The table lists 10 crystals of space group P6_3/mmc that contain phosphorus. For each crystal it gives the density, formation energy and lattice parameter a. All values were calculated with PET-MAD-S 1.6 in UPET 0.3.1.

\begin{tabular}{lrrr}
\hline
crystal & density (g/cm³) & formation energy (eV/atom) & a (Å) \\
\hline
ScP & 3.3 & -1.6506 & 3.75 \\
HfP & 9.7 & -1.4299 & 3.66 \\
Hf2AsP & 10.3 & -1.3482 & 3.71 \\
ScTaP2 & 7.0 & -1.1989 & 3.57 \\
SrPdP & 5.7 & -1.1250 & 4.16 \\
SrIn2P2 & 4.8 & -0.7812 & 4.12 \\
CaIn2P2 & 4.4 & -0.7689 & 4.05 \\
Na3P & 1.8 & -0.4727 & 4.93 \\
V2GaP & 5.8 & -0.4440 & 3.36 \\
MoP2 & 5.8 & 0.2887 & 3.90 \\
\hline
\end{tabular}

The formation energy ranges from −1.6506 eV/atom to 0.2887 eV/atom. The low end is ScP. The high end is MoP2. In this table, the formation energy and the lattice parameter a show no clear relation.